### Computed minimum direct gap and effective hole mass for a set of crystals that contain sulfur

All entries in the table below, the minimum direct gap and effective hole mass of 9 crystals that contain sulfur, are results of calculations with LDA performed in VASP. All structures were first relaxed with rVV10 and then used as they were.

| crystal | minimum direct gap (eV) | hole mass (mₑ) |
|---|---|---|
| Sn4TeSeS2 (Pm) | 0.752 | 0.9 |
| Sn2S3 (Pnma) | 0.510 | 0.8 |
| Sn3Se2S4 (P-3m1) | 0.775 | 0.7 |
| AlGaS2Br2 (Pmm2) | 1.363 | 0.6 |
| Ge2SeS (P2_1/m) | 1.006 | 0.6 |
| In2SiS3 (P-1) | 1.683 | 0.5 |
| Ge4TeSeS2 (Pm) | 0.755 | 0.4 |
| Ge4PbTe4S (R3m) | 0.807 | 0.3 |
| Ge4SnTe4S (R3m) | 0.691 | 0.3 |

It is instructive to look at Sn4TeSeS2 and Ge4TeSeS2. Their minimum direct gap hardly differs (0.752 eV, 0.755 eV), but the effective hole mass of Sn4TeSeS2 is 0.9 mₑ and that of Ge4TeSeS2 is 0.4 mₑ. In this table, the minimum direct gap and the effective hole mass show no clear relation to each other. For the 4 crystals that contain germanium, the effective hole mass averages 0.4 mₑ. The other crystals in the table average 0.7 mₑ.